All entries are calculated values: the maximum atomic spin moment and gap between filled and empty levels of 10 point defects in crystals that contain oxygen, computed with HSEsol using the unnamed code. All values refer to crystal structures that had been relaxed with r2SCAN in an earlier step.

| crystal | crystal structure | defect | max. spin moment of an atom (μB) | gap between filled and empty levels (eV) |
|---|---|---|---|---|
| Sc2AlGaO6 | R3 | Zn-doped, cell of 40 atoms | 0.154 | 0.000 |
| Sn2O3 | – | Sb-doped, sheet, cell of 30 atoms | 0.186 | 1.003 |
| TiZnO3 | R-3 | Zn vacancy, cell of 39 atoms | 0.261 | 0.000 |
| BaCaW2O8 | I-4 | In-doped, cell of 48 atoms | 0.321 | 1.026 |
| Sr3As2O8 | R-3m | Sn-doped, cell of 26 atoms | 0.330 | 0.000 |
| Sc3GaO6 | R-3 | Sc vacancy (site 1 of 2), cell of 39 atoms | 0.350 | 0.156 |
| K3NaSe2O8 | P-3m1 | Nb-doped, cell of 42 atoms | 0.550 | 0.000 |
| Al3GaO6 | Cm | Al vacancy (site 1 of 3), cell of 29 atoms | 0.687 | 1.558 |
| VSeO4 | P2_1/c | Se vacancy, cell of 47 atoms | 0.718 | 1.817 |
| ScFeBi2O6 | R3 | 16.7% Cl | 3.341 | 1.972 |

Maximum atomic spin moment and gap between filled and empty levels are positively correlated in this set: crystals whose maximum atomic spin moment is larger mostly have a larger gap between filled and empty levels. One exception concerns Nb-doped K3NaSe2O8 and Sb-doped Sn2O3. The maximum atomic spin moment is larger for Nb-doped K3NaSe2O8 (0.550 μB) than for Sb-doped Sn2O3 (0.186 μB), whereas the gap between filled and empty levels is smaller for Nb-doped K3NaSe2O8 (0.000 eV) than for Sb-doped Sn2O3 (1.003 eV).